## Films with (100) faces: ionisation energy and minimum direct gap

The table below lists the ionisation energy and minimum direct gap of 18 films with (100) faces. All values were calculated with HSE06 in VASP 6.6.1. For the geometry, structures that had previously been relaxed with PBE were used.

```
crystal          crystal structure                   film  ionisation energy (eV)  minimum direct gap (eV)
SiO2(100)                        –  8 Å, O at the surface                   9.399                    7.377
ZrO2(100)                 P4_2/nmc                  7.2 Å                   7.059                    5.146
CdSO4(100)                  Pmn2_1                  9.9 Å                   8.911                    4.927
BaHCl(100)                  P4/nmm                  6.6 Å                   5.327                    4.575
HfTiO4(100)                   P2_1                  9.9 Å                   8.305                    3.874
TiO2(100)                 P4_2/mnm                 13.9 Å                   8.605                    3.670
TaNbO5(100)                 Pmn2_1                  9.6 Å                   7.293                    3.612
ZnSiN2(100)                 Pna2_1                  7.9 Å                   6.359                    3.252
CaLaAlO4(100)                 I4mm                  5.6 Å                   4.812                    3.056
Zn5TeSe2S2(100)              I-4m2                  8.1 Å                   5.838                    2.454
In3AsP2(100)                 I-4m2                  4.3 Å                   5.653                    2.373
Ga3Sb2As(100)                 Imm2                  4.3 Å                   5.388                    2.065
Si2Sn(100)                    C2/m        6.2 Å, H-capped                   5.247                    1.797
SiSn(100)                     Pmma       10.5 Å, H-capped                   4.844                    1.571
Si3GeSn2(100)                 Imm2        8.3 Å, H-capped                   4.839                    1.418
Ga2InAs3(100)                I-4m2                 10.4 Å                   5.234                    1.363
Pb3SeS2(100)                  C2/m                  6.4 Å                   4.719                    0.966
GaIn2Sb3(100)                I-4m2                  6.9 Å                   4.943                    0.946
```

The minimum direct gap ranged from 0.946 eV for GaIn2Sb3(100) to 7.377 eV for SiO2(100). I found that a higher ionisation energy usually went together with a larger minimum direct gap. ZnSiN2(100) and BaHCl(100) went against this. With 6.359 eV, ZnSiN2(100) had a higher ionisation energy than BaHCl(100), which had 5.327 eV. Even so, the minimum direct gap of ZnSiN2(100), 3.252 eV, was smaller than that of BaHCl(100), 4.575 eV.